Computed minimum direct gaps for crystals of 5 elements

The table below collects the minimum direct gaps for 7 crystals of 5 elements, computed with mBJ in VASP. One thing to keep in mind is that the structures were relaxed beforehand with a different method, PBE. As for the mean atomic mass, that's read straight off the formula rather than computed.

| crystal | mean atomic mass (u) | minimum direct gap (eV) |
|---|---|---|
| Ba2SrTi2SnO9 (Cmmm) | 48.05 | 3.1 |
| SrHfTiPbO6 (Pmmm) | 61.72 | 3.1 |
| HfZnCdGeO6 (R3) | 52.49 | 4.3 |
| CsHf2AlS5O (Amm2) | 69.32 | 2.0 |
| RbHf2AlS5O (Amm2) | 64.57 | 2.1 |
| CuAg2TeS3I (Cm) | 78.75 | 1.4 |
| KHf2AlS5O (Amm2) | 59.94 | 2.1 |

Broadly, crystals with a larger minimum direct gap have a lower mean atomic mass, though not every pair follows this. One exception is SrHfTiPbO6 against KHf2AlS5O: SrHfTiPbO6 has the larger minimum direct gap (3.1 eV against 2.1 eV), yet its mean atomic mass is higher, 61.72 u against 59.94 u. Nothing in the table has a minimum direct gap above that of HfZnCdGeO6, 4.3 eV, or below that of CuAg2TeS3I, 1.4 eV. On average, the 4 crystals that contain sulfur come to a minimum direct gap of 1.9 eV, while the remaining crystals average 3.5 eV.